Results for crystals that contain hafnium: formation energy and Young's modulus

I calculated the formation energy and Young's modulus of 14 crystals that contain hafnium with PET-OMat-S, using UPET, and the values are collected below.

```
crystal        structure  formation energy (eV/atom)  Young's modulus (GPa)
Hf2TaSi2Ge4         C222                       -0.38                  212.0
HfTaC2             P-4m2                       -0.27                  163.9
Hf4TlSn2            Cmmm                        0.01                  132.0
HfCoNi              Imma                       -0.42                  192.9
Hf4CN2              Cccm                       -1.37                  323.7
HfTi3Si4Ge4           C2                       -0.45                  209.3
HfMnP             P4/nmm                       -1.04                  295.2
Hf2CoNi2PtSi4         Cm                       -0.75                  188.4
HfNb2CN2            C2/m                       -1.11                  367.3
HfTi3Si3Ge            Pm                       -0.72                  212.3
Hf2CoPt3Si4           Cm                       -0.76                  171.4
HfMnZn              Ama2                       -0.18                  143.8
HfTa2Si9C12         P31m                       -0.09                  208.1
HfTaSi2             Pmmm                       -0.32                  167.0
```

The highest formation energy I found is that of Hf4TlSn2 (0.01 eV/atom). The lowest formation energy is that of Hf4CN2 (-1.37 eV/atom). Crystals with a higher Young's modulus mostly have a lower formation energy. This does not hold for Hf2TaSi2Ge4 and Hf2CoPt3Si4. With 212.0 GPa against 171.4 GPa, Hf2TaSi2Ge4 has the higher Young's modulus, yet its formation energy is higher: -0.38 eV/atom against -0.76 eV/atom. HfTa2Si9C12 likewise does not follow the tendency when compared with HfTaSi2. Its Young's modulus is higher (208.1 GPa versus 167.0 GPa), but its formation energy is higher (-0.09 eV/atom versus -0.32 eV/atom). The 4 crystals that contain tantalum have a mean formation energy of -0.27 eV/atom, the others one of -0.68 eV/atom.